# Crystals of space group Imm2: computed density, volume per atom and formation energy

For 7 crystals of space group Imm2, the density, volume per atom and formation energy were obtained from PBE calculations carried out in CP2K, and the results are compiled below.

```
crystal     density (g/cm³)  volume per atom (Å³)  formation energy (eV/atom)
CaMgTi2O6             3.855                 11.03                       -2.97
Ta3N5                11.080                 11.48                       -1.06
Nb3AsP2               6.875                 16.73                       -0.91
Ti2CN                 4.886                 10.34                       -0.84
GaIn2AsP2             4.693                 25.72                       -0.30
Ga2InSb2As            5.279                 30.02                       -0.19
GeAs2Te2S2            4.667                 27.54                        0.04
```

Crystals with a larger volume per atom tend to show a higher formation energy as well. An exception is provided by Ta3N5 and Ti2CN: Ta3N5 has the larger volume per atom (11.48 Å³ against 10.34 Å³), yet its formation energy is lower (-1.06 eV/atom against -0.84 eV/atom). Averaged over the 4 crystals that contain arsenic, the formation energy amounts to -0.34 eV/atom. The average over the rest of the table is -1.62 eV/atom. With 0.04 eV/atom, the formation energy of GeAs2Te2S2 is the highest in the set. The lowest formation energy, -2.97 eV/atom, is calculated for CaMgTi2O6.